Calculated density of states near the Fermi level, volume per atom and density of crystals of space group P4/nmm

The following table gives density of states near the Fermi level, volume per atom and density for 11 crystals of space group P4/nmm. The values were obtained from PBEsol calculations performed with VASP. The mean atomic mass requires no calculation beyond the formula and is given for reference.

| crystal | mean atomic mass (u) | DOS within 0.2 eV of the Fermi level (states/eV per atom) | volume per atom (Å³) | density (g/cm³) |
|---|---|---|---|---|
| Mn2Ni | 56 | 1.4 | 10.4 | 9.0 |
| TiGa | 59 | 0.9 | 15.9 | 6.1 |
| Nb2Cu3 | 75 | 0.8 | 13.9 | 9.0 |
| TiPdGe | 76 | 0.8 | 15.5 | 8.1 |
| MgMnGe | 51 | 0.5 | 15.7 | 5.3 |
| HfAgSi2 | 86 | 0.4 | 16.2 | 8.8 |
| Cu2Ge | 67 | 0.4 | 13.4 | 8.3 |
| ScCuAs2 | 65 | 0.3 | 16.4 | 6.5 |
| BaMgBiCl | 102 | 0.3 | 35.4 | 4.8 |
| SrZn2As2 | 74 | 0.3 | 20.7 | 5.9 |
| AlAuTeSe | 108 | 0.3 | 22.5 | 8.0 |

Of all entries, the volume per atom is largest for BaMgBiCl, at 35.4 Å³, and smallest for Mn2Ni, at 10.4 Å³. Density of states near the Fermi level and volume per atom broadly run against each other in this set, with a higher density of states near the Fermi level usually matched by a smaller volume per atom. The tendency does not hold for TiGa compared with Cu2Ge. Although the density of states near the Fermi level of TiGa is higher, 0.9 states/eV per atom as opposed to 0.4 states/eV per atom, its volume per atom of 15.9 Å³ is larger than the 13.4 Å³ of Cu2Ge.